**Bromine-doped crystals: change in volume per atom, distance to the site's neighbours and maximum gap near the Fermi level**

Listed here are 11 bromine-doped crystals together with their change in volume per atom, distance to the site's neighbours and maximum gap near the Fermi level, each calculated with r2SCAN in GPAW.

<table>
<tr><th>crystal</th><th>crystal structure</th><th>defect</th><th>change in volume (%)</th><th>mean distance to neighbours (Å)</th><th>max. gap near the Fermi level (eV)</th></tr>
<tr><td>LiHS</td><td>Pmc2_1</td><td>Br-doped, cell of 24 atoms</td><td>1.733</td><td>2.5121</td><td>2.6</td></tr>
<tr><td>Zn3Cd2SeS4</td><td>R3m</td><td>Br-doped, cell of 30 atoms</td><td>3.361</td><td>2.7212</td><td>1.0</td></tr>
<tr><td>Li8TeS3</td><td>Pm-3m</td><td>Br-doped, cell of 48 atoms</td><td>-1.205</td><td>2.7459</td><td>2.9</td></tr>
<tr><td>CuInS2</td><td>P-4m2</td><td>Br-doped, cell of 32 atoms</td><td>2.937</td><td>2.8174</td><td>0.2</td></tr>
<tr><td>Li2Cu2TeSe</td><td>P4mm</td><td>Br-doped, cell of 24 atoms</td><td>0.084</td><td>2.9120</td><td>0.5</td></tr>
<tr><td>Cd4TeS3</td><td>P-43m</td><td>Br-doped, cell of 32 atoms</td><td>2.474</td><td>2.9181</td><td>1.1</td></tr>
<tr><td>SrCa4S5</td><td>R-3m</td><td>Br-doped, cell of 30 atoms</td><td>0.567</td><td>3.0310</td><td>2.9</td></tr>
<tr><td>SrCl2</td><td>fluorite</td><td>Br-doped, cell of 24 atoms</td><td>1.239</td><td>3.0858</td><td>5.8</td></tr>
<tr><td>Ge2TeSe</td><td>R3m</td><td>Br-doped, cell of 28 atoms</td><td>-1.157</td><td>3.1197</td><td>0.7</td></tr>
<tr><td>Na2Ag2TeSe</td><td>P4mm</td><td>Br-doped, cell of 24 atoms</td><td>5.792</td><td>3.3405</td><td>0.8</td></tr>
<tr><td>BaI2</td><td>P-62m</td><td>Br-doped, cell of 27 atoms</td><td>-1.173</td><td>3.3617</td><td>3.5</td></tr>
</table>

Of the crystals in the table, Br-doped BaI2 has the largest distance to the site's neighbours (3.3617 Å) and Br-doped LiHS the smallest (2.5121 Å). The maximum gap near the Fermi level and the distance to the site's neighbours do not appear to be related in any clear way here. Of the crystals in the table, 6 contain sulfur. Their mean distance to the site's neighbours is 2.7910 Å, while that of the other crystals is 3.1639 Å.